For 12 crystals of space group P3m1 that contain tellurium, the lattice parameters a were calculated with SevenNet-l3i5 in SevenNet 0.13.0. The values are collected in the following table. The mean atomic mass requires no calculation, since it is determined by the formula alone.

| crystal | mean atomic mass (u) | a (Å) |
|---|---|---|
| Mn2Cd2Te3Se | 100 | 4.16 |
| Zn3CdTe4 | 102 | 4.44 |
| ZnSnTeSe | 98 | 4.14 |
| ZnTe | 96 | 4.37 |
| ZnPbTeSe | 120 | 4.21 |
| Mn2Ni2Te2SeS | 74 | 3.97 |
| AgSbTeSe | 109 | 4.22 |
| Zn4Te3Se | 90 | 4.30 |
| Pb3TeSeS | 143 | 4.42 |
| Mg4Te3Se | 70 | 4.52 |
| LiBTe2 | 68 | 3.83 |
| NaLiTe2 | 71 | 4.80 |

Among these crystals, NaLiTe2 has the largest lattice parameter a, at 4.80 Å, and LiBTe2 the smallest, at 3.83 Å. Within this set, the mean atomic mass does not follow the lattice parameter a in any clear way. With a lattice parameter a of 4.44 Å for Zn3CdTe4 and 4.42 Å for Pb3TeSeS, the two crystals are almost equal in this respect. Their mean atomic mass, however, is 102 u and 143 u.